The table below lists the density of states near the Fermi level and work function of 17 films with (001) faces, all calculated with rev-vdW-DF2 in CP2K 2026.2. The geometries were taken from an earlier relaxation with PBE.

| crystal | crystal structure | film | DOS within 0.2 eV of the Fermi level (states/eV per atom) | work function (eV) |
|---|---|---|---|---|
| TiSi(001) | Pnma | 10.0 Å | 0.9 | 4.1 |
| PdGe(001) | Pnma | 6.3 Å | 0.5 | 4.5 |
| PtW(001) | Pmma | 5.0 Å | 0.8 | 5.3 |
| PdSi(001) | Pnma | 12.4 Å | 0.5 | 4.6 |
| PdSe2(001) | Pa-3 | 6.3 Å | 0.2 | 5.3 |
| ZrHfN2(001) | Pmmn | 16.5 Å | 0.3 | 3.5 |
| AuSn4(001) | Ccce | 13.3 Å | 0.6 | 4.3 |
| TiVSi4(001) | P2/c | 8.1 Å | 0.6 | 4.5 |
| HfTiSi4(001) | C2/m | 21.7 Å | 0.2 | 4.5 |
| Ti2Pd3(001) | Cmcm | 6.9 Å | 1.0 | 4.3 |
| IrRu(001) | Pmmn | 9.5 Å | 1.4 | 5.1 |
| Nb(001) | bcc | 6.6 Å | 1.9 | 3.8 |
| TiSi2(001) | Cmcm | 12.5 Å | 0.3 | 4.7 |
| BaAgO2(001) | Cmcm | 6.6 Å | 0.4 | 3.7 |
| TiCoSi(001) | Pnma | 6.9 Å | 1.2 | 3.8 |
| TiPt8(001) | I4/mmm | 7.9 Å | 1.0 | 5.4 |
| TiN(001) | rock salt | 19.1 Å | 0.4 | 3.2 |

Within this set, the work function of a crystal gives little indication of its density of states near the Fermi level.